### Maximum atomic spin moment and gap between filled and empty levels of bismuth-doped crystals that contain oxygen

We calculate the maximum atomic spin moment and gap between filled and empty levels of 6 bismuth-doped crystals that contain oxygen. We use AM05 and run the calculations in VASP 6.6.1. The table below shows the results. The geometries are those relaxed with r2SCAN, not with the method used for the values.

\begin{tabular}{lrrrr}
\hline
crystal & crystal structure & defect & max. spin moment of an atom (μB) & gap between filled and empty levels (eV) \\
\hline
BaZr2SnO6 & Pmm2 & Bi-doped, cell of 40 atoms & 0.4 & 0.20 \\
CaTiGeO5 & C2/c & Bi-doped, cell of 32 atoms & 0.2 & 0.04 \\
Sr2SnO4 & Cmce & Bi-doped, cell of 28 atoms & 0.2 & 0.02 \\
MnAl2O4 & spinel & Bi-doped, cell of 56 atoms & 4.3 & 0.00 \\
Si3SnO8 & Immm & Bi-doped, cell of 48 atoms & 0.2 & 0.00 \\
Ge2SnO6 & C2/c & Bi-doped, cell of 36 atoms & 0.2 & 0.00 \\
\hline
\end{tabular}

Compare the maximum atomic spin moment with the gap between filled and empty levels. No clear trend links them in this set.